## Density and volume per atom for a set of crystals of space group P4/mmm

We calculated the density and volume per atom of 16 crystals of space group P4/mmm with PBE, using VASP 6.6.1. The results are given in the table. The mean atomic mass needs no calculation. It follows from the formula.

| crystal | density (g/cm³) | mean atomic mass (u) | volume per atom (Å³) |
|---|---|---|---|
| Ca3Sn3N2 | 4.7 | 63 | 22.34 |
| BaTiO3 | 5.9 | 47 | 13.12 |
| MgCd2SO2 | 5.2 | 52 | 16.65 |
| Be3ReH | 6.9 | 43 | 10.28 |
| GaS3 | 4.1 | 41 | 16.68 |
| NiOs | 16.4 | 124 | 12.64 |
| Si3Ge | 4.0 | 39 | 16.11 |
| Al3B2N | 2.6 | 19 | 12.64 |
| CoPdGe3 | 6.0 | 77 | 21.34 |
| MgTe2 | 5.0 | 93 | 30.68 |
| KZn5Pd | 5.1 | 67 | 22.00 |
| TiRu4Ge | 10.2 | 87 | 14.26 |
| Ca2AlO | 1.9 | 31 | 26.50 |
| TaO | 12.7 | 98 | 12.84 |
| Lu4SiF | 8.6 | 124 | 24.13 |
| HfCl4F | 4.2 | 57 | 22.13 |

Crystals with a higher mean atomic mass mostly have a higher density as well. Compare MgTe2 and Be3ReH. The mean atomic mass is 93 u for MgTe2 and 43 u for Be3ReH. The density of MgTe2, 5.0 g/cm³, is nevertheless lower than that of Be3ReH, 6.9 g/cm³. The atoms of MgTe2 are heavier than those of Be3ReH, yet MgTe2 is less dense. The reason is the space they occupy. The volume per atom is 30.68 Å³ for MgTe2 and 10.28 Å³ for Be3ReH. The density is highest for NiOs and lowest for Ca2AlO. With PBE, calculated volumes are usually slightly too large, which makes the densities slightly too low.